Arsenic vacancies: calculated outward shift of the neighbours, maximum gap near the Fermi level and maximum shift of a host atom

The outward shift of the neighbours, maximum gap near the Fermi level and maximum shift of a host atom of 8 arsenic vacancies were determined by r2SCAN calculations in VASP and are presented below.

| crystal | crystal structure | defect | mean outward shift of neighbours (Å) | max. gap near the Fermi level (eV) | max. shift of a host atom (Å) |
|---|---|---|---|---|---|
| Al3In2As4P | Imm2 | As vacancy (site 1 of 4), cell of 29 atoms | -0.1 | 0.808 | 0.79 |
| Ga5SbAs4 | Cm | As vacancy (site 2 of 4), cell of 29 atoms | -0.2 | 0.277 | 0.67 |
| Al2GaBAs4 | Pm | As vacancy (site 4 of 4), cell of 31 atoms | 0.1 | 0.393 | 0.65 |
| Ga5As4P | Cm | As vacancy (site 4 of 4), cell of 29 atoms | -0.2 | 0.615 | 0.60 |
| AlGa2As3 | Imm2 | As vacancy (next to 1 Al and 3 Ga), cell of 29 atoms | -0.2 | 0.481 | 0.59 |
| GaInAs2 | R3m | As vacancy (next to 1 Ga and 3 In), cell of 27 atoms | -0.2 | 0.783 | 0.50 |
| Ga2In3As2P3 | R3m | As vacancy (next to 1 Ga and 3 In), cell of 29 atoms | -0.3 | 0.565 | 0.49 |
| Al3SbAs2 | I-4m2 | As vacancy, cell of 53 atoms | -0.2 | 0.478 | 0.28 |

A comparison of the outward shift of the neighbours with the maximum gap near the Fermi level yields no discernible pattern across this set. The mean maximum gap near the Fermi level is 0.719 eV for the 3 crystals that contain indium and 0.449 eV for all others. Among the crystals considered, the As vacancy in Al3In2As4P has the largest maximum gap near the Fermi level (0.808 eV), while the As vacancy in Ga5SbAs4 has the smallest (0.277 eV).